### Degree of spin polarisation near the Fermi level and net spin moment per atom of crystals that contain europium

For 10 crystals that contain europium, the degree of spin polarisation near the Fermi level and net spin moment per atom were calculated with FLEUR at the WC level and are given in the table. The crystal structures had been relaxed with PBEsol before these calculations. The mean atomic mass depends only on the formula and is therefore not a calculated result.

| crystal | degree of spin polarisation (%) | mean atomic mass (u) | net moment per atom (μB) |
|---|---|---|---|
| EuSe (rock salt) | 93.7 | 115 | 3.5 |
| Eu2TeS (P4/mmm) | 94.4 | 116 | 3.5 |
| EuO (rock salt) | 90.7 | 84 | 3.4 |
| Eu2AlPd2 (Fdd2) | 66.6 | 109 | 2.8 |
| EuMn2P2 (P-3m1) | 37.8 | 65 | 2.1 |
| EuZn2AsP (P3m1) | 93.9 | 78 | 1.4 |
| EuZn2BiP (P3m1) | 71.7 | 105 | 1.4 |
| EuZn2Sb2 (P-3m1) | 90.5 | 105 | 1.4 |
| EuAl2Si2 (P-3m1) | 85.3 | 52 | 1.4 |
| EuB6 (Pm-3m) | 94.0 | 31 | 1.0 |

The 3 crystals that contain zinc have a mean net spin moment per atom of 1.4 μB. For the others, the mean is 2.5 μB. For most crystals in the table, a larger net spin moment per atom corresponds to a higher mean atomic mass. The trend is broken by EuMn2P2 and EuZn2BiP. With 2.1 μB, EuMn2P2 has a larger net spin moment per atom than EuZn2BiP with 1.4 μB, but the mean atomic mass of EuMn2P2 (65 u) is lower than that of EuZn2BiP (105 u).